Calculated change in volume per atom and distance to the site's neighbours of point defects in crystals that contain copper

The table lists the change in volume per atom and distance to the site's neighbours of 11 point defects in crystals that contain copper, which we calculate with PET-MAD-S 1.6+D3(BJ) in UPET.

```
crystal,crystal structure,defect,change in volume (%),mean distance to neighbours (Å)
InCuGeS4,I-4,"Si-doped, cell of 35 atoms",-2.66,2.163
LiCu3I4,P-43m,"Se-doped, cell of 32 atoms",-1.54,2.336
Cu2HgGeS4,I-42m,"Ga-doped, cell of 32 atoms",-1.31,2.353
In3CuP2Te2,P-4m2,"Si-doped, cell of 32 atoms",0.39,2.534
Cu3PSe4,I-42m,"Ge-doped, cell of 32 atoms",0.82,2.373
GaCuTe2,I-42d,"Zn-doped, cell of 40 atoms",0.88,2.635
InCuTe2,I-42d,"Zn-doped, cell of 32 atoms",0.98,2.646
GaInCu2Se4,I-4,"Cd-doped, cell of 32 atoms",1.25,2.601
GaCuSe2,I-42d,"Cd-doped, cell of 40 atoms",1.85,2.612
ZnCu2GeSe2S2,Pmn2_1,12.5% I,3.25,2.700
Cu2ZnSnS4,I-4,"Pb-doped, cell of 32 atoms",4.72,2.744
```

We see change in volume per atom and distance to the site's neighbours move together in most rows: a crystal with a larger change in volume per atom usually has a larger distance to the site's neighbours. Cd-doped GaInCu2Se4 and Zn-doped GaCuTe2 go against this tendency: Cd-doped GaInCu2Se4 has the larger change in volume per atom (1.25 % against 0.88 %), yet its distance to the site's neighbours is smaller, 2.601 Å against 2.635 Å. Pb-doped Cu2ZnSnS4 has the largest change in volume per atom in the table, 4.72 %, and Si-doped InCuGeS4 has the smallest change in volume per atom, −2.66 %.